## Minimum direct gaps of crystals that contain lead

The table below gives minimum direct gaps for 9 crystals that contain lead, calculated with WC using GPAW 26.7.0. Before these calculations, all structures had been relaxed with PBE. The mean atomic mass in the table is not a result of the calculations. It follows directly from the formula.

```
crystal,minimum direct gap (eV),mean atomic mass (u)
ZnHgPb6Se8 (P2/m),0.7,134
Pb2TeSe (R-3m),0.5,155
PbSe (P6_3/mmc),1.1,143
HfPbO3 (Pbam),2.6,87
SrZr2PbO6 (Pmm2),3.3,57
Pb2O3 (P2_1/c),1.1,92
Pb2SeS (R-3m),0.3,131
Pb5Te4Se (C2/m),0.6,163
PbSb2O6 (P-31m),2.2,61
```

The largest minimum direct gap here is that of SrZr2PbO6, 3.3 eV, and the smallest is that of Pb2SeS, 0.3 eV. As a rule, the minimum direct gap is smaller where the mean atomic mass is higher. This is a tendency, not a strict law. PbSe and Pb2SeS are an example where the tendency fails: the mean atomic mass of PbSe is higher (143 u against 131 u), and still its minimum direct gap, 1.1 eV, is larger than the 0.3 eV found for Pb2SeS.